Here are 7 point defects in crystals that contain cobalt with their density of states near the Fermi level and maximum atomic spin moment. None of these numbers were measured. They come from AM05 calculations run in VASP 6.6.1. The atom positions and cell shapes come from an earlier relaxation with PBE.

| crystal | crystal structure | defect | DOS within 0.4 eV of the Fermi level (states/eV per atom) | max. spin moment of an atom (μB) |
|---|---|---|---|---|
| TiNbCo4 | F-43m | Ru-doped, cell of 24 atoms | 1.5 | 0.440 |
| CoSi2 | fluorite | Mn-doped, cell of 24 atoms | 0.4 | 1.173 |
| CoNiCu2 | Cm | 16.7% Pt | 1.0 | 1.704 |
| CrCo2Si | Heusler | Sn-doped, cell of 32 atoms | 0.8 | 2.151 |
| MnFe6Co | P4/mmm | Ir-doped, cell of 32 atoms | 1.0 | 2.358 |
| Co2SiO4 | spinel | Al-doped, cell of 28 atoms | 0.6 | 2.649 |
| Fe2Co21B6 | Fm-3m | B interstitial, cell of 30 atoms | 1.0 | 2.827 |

The density of states near the Fermi level and the maximum atomic spin moment vary here without a clear connection. The 3 crystals that contain silicon have a mean density of states near the Fermi level of 0.6 states/eV per atom. The others average 1.1 states/eV per atom.